For 9 aluminium vacancies in crystals that contain nitrogen I have computed the gap between filled and empty levels and maximum atomic spin moment with HSE06@PBE, using GPAW. The results are collected in the table below. Before these calculations, I relaxed the structures with a different method, PBEsol.

```
crystal     crystal structure                                                                               defect  gap between filled and empty levels (eV)  max. spin moment of an atom (μB)
GaAl3N4                 P-43m                                                         Al vacancy, cell of 31 atoms                                     1.118                              0.22
AlN                  wurtzite                                                         Al vacancy, cell of 35 atoms                                     0.858                              0.22
AlGa2N3                 I-4m2                                                         Al vacancy, cell of 29 atoms                                     1.020                              0.22
Al2GaN3                Cmc2_1                                           Al vacancy (site 1 of 2), cell of 47 atoms                                     0.949                              0.23
Ga3AlN4                 P-43m                                                         Al vacancy, cell of 31 atoms                                     1.021                              0.23
GaAlN2                   P3m1                                                         Al vacancy, cell of 35 atoms                                     0.630                              0.24
Al3BN4                  P-42m  Al vacancy (site 2 of 2), +2.4% biaxial strain in the (001) plane, cell of 31 atoms                                     1.014                              0.22
Al2Ga2InN5                 Cm                                           Al vacancy (site 2 of 2), cell of 29 atoms                                     0.884                              0.26
Al7GaN8                    Cm                                           Al vacancy (site 2 of 7), cell of 31 atoms                                     0.734                              0.17
```

No crystal in the table exceeds the Al vacancy in GaAl3N4 in gap between filled and empty levels (1.118 eV), and none falls below the Al vacancy in GaAlN2 (0.630 eV). I can see no clear relation between gap between filled and empty levels and maximum atomic spin moment in this table.